Results for gallium-doped crystals that contain silicon: distance to the site's neighbours, substitution energy and change in volume per atom

For 8 gallium-doped crystals that contain silicon, the distance to the site's neighbours, substitution energy and change in volume per atom given here were obtained from calculations with SevenNet-0, performed in SevenNet.

| crystal | crystal structure | defect | mean distance to neighbours (Å) | substitution energy (eV) | change in volume (%) |
|---|---|---|---|---|---|
| Si3GeO8 | Pmmm | Ga-doped, cell of 48 atoms | 1.946 | 3.8 | 1.978 |
| Na2CdSiO4 | C222_1 | Ga-doped, cell of 32 atoms | 1.866 | 5.1 | 1.958 |
| CaMnSi | P4/nmm | Ga-doped, cell of 24 atoms | 2.518 | 0.7 | 1.268 |
| Hf3Si2 | P4/mbm | Ga-doped, cell of 30 atoms | 2.771 | 0.9 | 0.535 |
| ZrCuSi2 | P4/nmm | Ga-doped, cell of 32 atoms | 2.550 | 0.5 | 0.527 |
| RuSi | CsCl type | Ga-doped, cell of 32 atoms | 2.607 | 0.2 | 0.486 |
| Si7Ge | Cm | Ga-doped, cell of 32 atoms | 2.429 | 0.2 | 0.135 |
| SnSiO4 | C222_1 | Ga-doped, cell of 24 atoms | 1.841 | 0.7 | -0.080 |

In general, the substitution energy tends to be higher where the change in volume per atom is larger. Ga-doped RuSi and Ga-doped SnSiO4 do not follow the tendency. The change in volume per atom is 0.486 % for Ga-doped RuSi and -0.080 % for Ga-doped SnSiO4, so larger for Ga-doped RuSi, while the substitution energy of Ga-doped RuSi (0.2 eV) is lower than that of Ga-doped SnSiO4 (0.7 eV). The 3 crystals that contain oxygen have a mean substitution energy of 3.2 eV, while the remaining crystals have a mean of 0.5 eV. The defects are treated as neutral, and their energies refer to the exchange of atoms with the pure elements.